For 7 films that contain vanadium, the density of states near the Fermi level, mean nearest-neighbour distance and surface energy given here were obtained from calculations with r2SCAN, performed in the unnamed code.

| crystal | crystal structure | film | DOS within 0.2 eV of the Fermi level (states/eV per atom) | mean nearest-neighbour distance (Å) | surface energy (J/m²) |
|---|---|---|---|---|---|
| TaNb3V2C6(100) | C2/m | 13.8 Å | 0.43 | 2.1045 | 3.10 |
| VSi2(11-20) | P6_222 | 5.3 Å | 0.66 | 2.4460 | 2.31 |
| VSn2(010) | Fddd | 7.1 Å | 0.68 | 2.6744 | 1.11 |
| V2CoRhGe2(100) | Pmn2_1 | 7.4 Å | 0.87 | 2.3235 | 2.04 |
| V8N(100) | P4_2/mnm | 17.2 Å | 1.01 | 2.1989 | 2.93 |
| VCoSi(010) | Pnma | 8.8 Å | 1.07 | 2.2772 | 3.24 |
| V4Pd5(001) | I4/mmm | 5.5 Å | 1.12 | 2.5583 | 2.00 |

The table shows a tendency for the surface energy to decrease as the mean nearest-neighbour distance increases, such that crystals with a larger mean nearest-neighbour distance mostly have a lower surface energy. A counterexample is provided by VSi2(11-20) and V2CoRhGe2(100). With a mean nearest-neighbour distance of 2.4460 Å, VSi2(11-20) exceeds the 2.3235 Å of V2CoRhGe2(100) in this respect, yet its surface energy is higher: 2.31 J/m², as opposed to 2.04 J/m² for V2CoRhGe2(100). Among the crystals in the table, VCoSi(010) has the highest surface energy, at 3.24 J/m², and VSn2(010) has the lowest surface energy, at 1.11 J/m².